Calculated formation energy, maximum atomic spin moment and mean nearest-neighbour distance for crystals that contain lithium

This page collects calculated values of formation energy, maximum atomic spin moment and mean nearest-neighbour distance for 10 crystals that contain lithium. All calculations were carried out in VASP with PBEsol.

```
crystal             formation energy (eV/atom)  max. spin moment of an atom (μB)  mean nearest-neighbour distance (Å)
Li4Mn3NiO8 (R-3m)                      −1.8147                               2.2                                1.978
LiCrTe2 (P-3m1)                        −0.4845                               3.0                                2.767
Li2MnF6 (P4_2/mnm)                     −2.6843                               2.7                                1.857
Li3Al2NiO6 (C2/m)                      −2.3395                               0.7                                1.931
LiCrO2 (R-3m)                          −2.1082                               2.8                                2.023
Li3Fe3PtO8 (R-3m)                      −1.3532                               3.8                                2.038
NaLiMn3O6 (C2)                         −1.8140                               3.5                                1.954
Li2FeCuO4 (I-4m2)                      −1.4199                               2.8                                1.945
LiNi8 (I4/mmm)                          0.0262                               0.6                                2.430
Li3Nd2Ag (R-3m)                         0.0076                               3.4                                2.966
```

- The mean nearest-neighbour distance is largest for Li3Nd2Ag and smallest for Li2MnF6, with values of 2.966 Å and 1.857 Å respectively.
- There is a general tendency for the formation energy to increase along with the mean nearest-neighbour distance, with some departures from it.
- LiCrO2 and Li2FeCuO4 run counter to this tendency. LiCrO2 has the larger mean nearest-neighbour distance of the two, 2.023 Å against 1.945 Å, but a lower formation energy, −2.1082 eV/atom against −1.4199 eV/atom.